## Calculated density of states near the Fermi level, distance to the site's neighbours and change in volume per atom of point defects in crystals that contain carbon

Here are 17 point defects in crystals that contain carbon with their density of states near the Fermi level, distance to the site's neighbours and change in volume per atom, all calculated with PBEsol in the unnamed code.

| crystal | crystal structure | defect | DOS within 0.4 eV of the Fermi level (states/eV per atom) | mean distance to neighbours (Å) | change in volume (%) |
|---|---|---|---|---|---|
| B13C2 | R-3m | N-doped, cell of 60 atoms | 0.2 | 1.74 | −0.63 |
| TaSi4C5 | Imm2 | 25% P | 0.2 | 1.82 | −2.07 |
| NbMnC | Pnc2 | N-doped, cell of 24 atoms | 0.7 | 2.08 | −0.21 |
| Zr4Ta3VC4N4 | P3m1 | W-doped, cell of 32 atoms | 0.6 | 2.18 | −0.67 |
| HfTi2CN2 | Imm2 | Mo-doped, cell of 30 atoms | 0.3 | 2.21 | 0.20 |
| TiC | rock salt | Mg-doped, cell of 54 atoms | 0.2 | 2.22 | 0.51 |
| Zr3NbC2N2 | R-3m | Ta-doped, cell of 32 atoms | 0.3 | 2.24 | −0.06 |
| Nb2CN | Pm | 25% B | 0.4 | 2.26 | 1.14 |
| Ti3SiC2 | P6_3/mmc | P-doped, cell of 48 atoms | 0.3 | 2.27 | 1.86 |
| NbC | rock salt | 6.25% N | 0.4 | 2.27 | −0.23 |
| Ta3Nb3C2N4 | Cm | 16.7% Si | 0.4 | 2.35 | 2.95 |
| Si3Ge2C | Cm | 12.5% As | 0.1 | 2.39 | 0.35 |
| Ta4NbC4 | I4/m | S-doped, cell of 36 atoms | 0.4 | 2.39 | 2.15 |
| ZrHfCN | R3m | 6.25% Pb | 0.2 | 2.44 | 1.07 |
| Ti3C2F | P-4m2 | As-doped, cell of 24 atoms | 0.7 | 2.45 | 4.25 |
| VGaC2 | P3m1 | Hg-doped, cell of 32 atoms | 0.4 | 2.57 | 1.55 |
| Ga2Mo2C | P6_3/mmc | Ge-doped, cell of 40 atoms | 0.4 | 2.86 | 0.15 |

As a rule, though not a strict one, a crystal with a larger change in volume per atom also has a larger distance to the site's neighbours. Compare P-doped Ti3SiC2 with Ge-doped Ga2Mo2C. The change in volume per atom is 1.86 % for P-doped Ti3SiC2 and 0.15 % for Ge-doped Ga2Mo2C. The distance to the site's neighbours is 2.27 Å and 2.86 Å. So P-doped Ti3SiC2 has the larger change in volume per atom and yet the smaller distance to the site's neighbours. One more counterexample involves NbC with 6.25% N and Mo-doped HfTi2CN2. For NbC with 6.25% N the change in volume per atom is −0.23 %, and for Mo-doped HfTi2CN2 it is 0.20 %, so Mo-doped HfTi2CN2 has the larger change in volume per atom, but the distance to the site's neighbours of Mo-doped HfTi2CN2 (2.21 Å) is smaller than that of NbC with 6.25% N (2.27 Å). N-doped B13C2 has the smallest distance to the site's neighbours, 1.74 Å, and Ge-doped Ga2Mo2C the largest, 2.86 Å.